The following table lists 11 point defects in crystals that contain oxygen together with their maximum atomic spin moment, change in volume per atom, gap between filled and empty levels and distance to the site's neighbours, values that were obtained from r2SCAN calculations carried out in VASP 6.6.1.

```
crystal    crystal structure                      defect  max. spin moment of an atom (μB)  change in volume (%)  gap between filled and empty levels (eV)  mean distance to neighbours (Å)
Li3NbO4                I-43m   N-doped, cell of 32 atoms                               0.5                   0.8                                     1.107                           2.2885
BPO4                     I-4                    12.5% Zn                               0.1                   3.8                                     0.342                           1.8651
CO2                 P4_12_12                      25% Sb                               0.2                  31.4                                     0.458                           2.0188
SrO                rock salt  As-doped, cell of 32 atoms                               0.3                   5.3                                     0.000                           2.8409
YAlO3                    R32  Zn-doped, cell of 40 atoms                               0.1                   1.7                                     0.000                           2.2019
MgCdSn2O6                 R3                      25% Al                               0.1                  −4.1                                     0.000                           1.9532
CrPO4                   Cmcm                      25% Sn                               2.8                   4.4                                     0.000                           1.9150
Zr3TiO8                I-42m  Cl-doped, cell of 24 atoms                               0.9                   7.1                                     0.453                           2.5887
Ba2MgB2O6               R-3m                      25% Si                               0.2                   2.3                                     1.508                           1.6089
HfWO5                     Cc  Ta-doped, cell of 28 atoms                               0.6                   0.0                                     0.644                           2.0149
Sr3P2O8                 R-3m                     3.12% F                               0.3                   1.3                                     2.195                           2.2218
```

No clear relation between the maximum atomic spin moment and the gap between filled and empty levels emerges from these results.